Distance to the site's neighbours, maximum atomic spin moment and maximum gap near the Fermi level of point defects in crystals that contain sulfur

The table lists the distance to the site's neighbours, maximum atomic spin moment and maximum gap near the Fermi level of 10 point defects in crystals that contain sulfur, calculated with r2SCAN in the unnamed code.

<table>
<tr><th>crystal</th><th>crystal structure</th><th>defect</th><th>mean distance to neighbours (Å)</th><th>max. spin moment of an atom (μB)</th><th>max. gap near the Fermi level (eV)</th></tr>
<tr><td>AgCSN</td><td>C2/c</td><td>Bi-doped, cell of 32 atoms</td><td>2.241</td><td>0.134</td><td>1.5</td></tr>
<tr><td>MgCu2SiS4</td><td>Pmn2_1</td><td>Sb-doped, cell of 32 atoms</td><td>2.514</td><td>0.171</td><td>1.2</td></tr>
<tr><td>BaLaAlS4</td><td>P2_1/m</td><td>Sn-doped, cell of 28 atoms</td><td>2.487</td><td>0.183</td><td>1.4</td></tr>
<tr><td>Mg4ZnHgSe2S4</td><td>Cm</td><td>Bi-doped, cell of 24 atoms</td><td>2.753</td><td>0.200</td><td>0.5</td></tr>
<tr><td>Mg2ZnSe2S</td><td>I-4m2</td><td>11.1% As</td><td>2.668</td><td>0.326</td><td>0.9</td></tr>
<tr><td>LaGaS2O</td><td>Pbcm</td><td>P-doped, cell of 40 atoms</td><td>2.255</td><td>0.328</td><td>1.7</td></tr>
<tr><td>Ga2S3</td><td>Cc</td><td>As-doped, cell of 40 atoms</td><td>2.427</td><td>0.399</td><td>1.5</td></tr>
<tr><td>CdS</td><td>wurtzite</td><td>Ge-doped, cell of 48 atoms</td><td>2.659</td><td>0.565</td><td>0.6</td></tr>
<tr><td>ZnS</td><td>zinc blende</td><td>6.25% Rh</td><td>2.379</td><td>1.730</td><td>1.1</td></tr>
<tr><td>Cd4SeS3</td><td>Pmm2</td><td>Mn-doped, cell of 32 atoms</td><td>2.437</td><td>4.244</td><td>1.3</td></tr>
</table>

The largest distance to the site's neighbours in the table belongs to Bi-doped Mg4ZnHgSe2S4, at 2.753 Å, and the smallest distance to the site's neighbours to Bi-doped AgCSN, at 2.241 Å. The distance to the site's neighbours mostly decreases as the maximum gap near the Fermi level increases, so a larger maximum gap near the Fermi level usually means a smaller distance to the site's neighbours. Sn-doped BaLaAlS4 and ZnS with 6.25% Rh run against this tendency. Sn-doped BaLaAlS4 has the larger maximum gap near the Fermi level of the two (1.4 eV against 1.1 eV), yet its distance to the site's neighbours is larger (2.487 Å against 2.379 Å). A mean distance to the site's neighbours of 2.645 Å is found for the 3 crystals that contain magnesium, while the other crystals average 2.412 Å.